### Table of mean nearest-neighbour distance and surface energy for films with (10-10) faces

This table gives calculated values of the mean nearest-neighbour distance and surface energy for 7 films with (10-10) faces, obtained with PET-OMAD-S+D3(BJ) in UPET 0.3.1.

| crystal | crystal structure | film | mean nearest-neighbour distance (Å) | surface energy (J/m²) |
|---|---|---|---|---|
| InCuO2(10-10) | R-3m | 4.8 Å | 1.868 | 1.8 |
| AlGa5N6(10-10) | P31m | 9.5 Å | 1.881 | 2.3 |
| ZnO(10-10) | wurtzite | 11.2 Å | 1.911 | 1.3 |
| ZnS(10-10) | wurtzite | 9.8 Å | 2.253 | 0.7 |
| AlP(10-10) | wurtzite | 10.0 Å | 2.310 | 1.2 |
| GaAs(10-10) | wurtzite | 13.7 Å | 2.409 | 0.9 |
| CdS(10-10) | wurtzite | 14.3 Å | 2.466 | 0.6 |

CdS(10-10) has the largest mean nearest-neighbour distance in the table (2.466 Å). The smallest mean nearest-neighbour distance is found for InCuO2(10-10) (1.868 Å). With some exceptions, the crystals with higher surface energies are those with smaller mean nearest-neighbour distances. The tendency does not hold for AlGa5N6(10-10) and InCuO2(10-10). The surface energy of AlGa5N6(10-10), 2.3 J/m², is higher than that of InCuO2(10-10), 1.8 J/m², but its mean nearest-neighbour distance, 1.881 Å, is larger than the 1.868 Å of InCuO2(10-10).